For 10 crystals that contain chromium, the density and effective electron mass were calculated with PBEsol using the unnamed plane-wave code and are given below. The column of mean atomic mass is taken from the formulae and does not depend on the calculations.

```
crystal               density (g/cm³)  mean atomic mass (u)  electron mass (mₑ)
Rb3Cr2Cl9 (P6_3/mmc)             3.06                  48.5                2.03
LiCr3O8 (Pnnm)                   3.49                  24.2                1.09
Na3CrBr6 (P-31c)                 3.53                  60.0                4.42
LiCrSO (P3m1)                    3.72                  26.7                0.75
Na3CrI6 (P-31c)                  4.14                  88.2                5.29
Cr2GeO4F2 (Pnma)                 4.73                  31.0                1.36
MnCr2O4 (spinel)                 5.07                  31.8                1.19
CrSi2 (P6_422)                   5.17                  36.1                0.80
ZnCr2O4 (I4_1/amd)               5.49                  33.3                0.91
CrAg2O4 (Cmcm)                   5.85                  47.4                1.37
```

- Values of effective electron mass extend from 0.75 mₑ, calculated for LiCrSO, up to 5.29 mₑ, calculated for Na3CrI6.
- Crystals with a higher mean atomic mass tend to have a larger effective electron mass as well.
- One departure is seen for CrSi2, whose mean atomic mass of 36.1 u is higher than the 31.0 u of Cr2GeO4F2, while its effective electron mass of 0.80 mₑ is smaller than the 1.36 mₑ of Cr2GeO4F2.
- A mean effective electron mass of 1.11 mₑ is found for the 6 crystals that contain oxygen. The others average 3.13 mₑ.